Calculated transverse speed of sound, mean nearest-neighbour distance and Poisson's ratio of crystals of space group Pm that contain silicon

In this example we look at 10 crystals of space group Pm that contain silicon. For each of them the table gives the transverse speed of sound, mean nearest-neighbour distance and Poisson's ratio, all calculated with SevenNet-0 using SevenNet.

| crystal | transverse speed of sound (km/s) | mean nearest-neighbour distance (Å) | Poisson's ratio |
|---|---|---|---|
| Ni3IrSi3Ge | 2.090 | 2.350 | 0.398 |
| ZrSiGeSnO8 | 4.208 | 1.919 | 0.298 |
| CoNiPt2Si4 | 2.111 | 2.338 | 0.387 |
| Ni3PtSi2Ge2 | 1.922 | 2.356 | 0.398 |
| NiPtSiGe | 1.807 | 2.393 | 0.396 |
| PdPt2IrSi4 | 1.366 | 2.431 | 0.430 |
| HfCo2NiSi4 | 2.373 | 2.365 | 0.376 |
| Si5Ge8Sn6C | 1.922 | 2.442 | 0.354 |
| CoPtSiGe | 1.970 | 2.345 | 0.379 |
| CoPdPt6Si8 | 1.726 | 2.410 | 0.406 |

In most cases, the crystal with the larger mean nearest-neighbour distance of a pair is also the one whose transverse speed of sound is lower, so one property tends to fall as the other rises. Not every pair follows the trend, however. HfCo2NiSi4 has a larger mean nearest-neighbour distance than CoPtSiGe, with 2.365 Å compared with 2.345 Å, but its transverse speed of sound of 2.373 km/s is higher than the 1.970 km/s of CoPtSiGe.